The calculated outward shift of the neighbours and maximum shift of a host atom of a set of point defects in crystals that contain carbon

The table below lists the outward shift of the neighbours and maximum shift of a host atom of 9 point defects in crystals that contain carbon, all calculated with PET-OMAD-S in UPET 0.3.1.

| crystal | crystal structure | defect | mean outward shift of neighbours (Å) | max. shift of a host atom (Å) |
|---|---|---|---|---|
| HfTiCN | P4/mmm | C-on-N antisite, +0.5% biaxial strain in the (001) plane, cell of 32 atoms | −0.01 | 0.0 |
| HfNbAlC | P-3m1 | Al vacancy, cell of 31 atoms | −0.01 | 0.1 |
| Y2C2IBr | – | Br-on-I antisite, sheet, cell of 24 atoms | −0.01 | 0.0 |
| ZrHfCN | R3m | N-on-C antisite, +2% biaxial strain in the (0001) plane, cell of 28 atoms | 0.02 | 0.0 |
| Ti2CN | Pmmn | Ti vacancy (next to 2 C and 4 N), cell of 31 atoms | 0.06 | 0.1 |
| Ti2CO | R-3m | Ti vacancy, cell of 27 atoms | 0.07 | 0.1 |
| TiTaC2 | P4/mmm | C vacancy (next to 2 Ta and 4 Ti), cell of 31 atoms | 0.10 | 0.1 |
| TiTaSiC3 | Imm2 | Ta vacancy, cell of 29 atoms | 0.24 | 0.3 |
| Si3C | P3m1 | Si-on-C antisite (site 1 of 3), cell of 36 atoms | 0.31 | 0.4 |

Those 3 crystals that contain hafnium come out at 0.00 Å for the mean outward shift of the neighbours, and the remaining crystals at 0.13 Å. On the whole, crystals with a larger maximum shift of a host atom also have a larger outward shift of the neighbours, though the rule is not strict. The comparison of the Al vacancy in HfNbAlC with the N-on-C antisite in ZrHfCN goes against the trend. With 0.1 Å to 0.0 Å, the Al vacancy in HfNbAlC has the larger maximum shift of a host atom, but with −0.01 Å to 0.02 Å, its outward shift of the neighbours is the smaller of the two.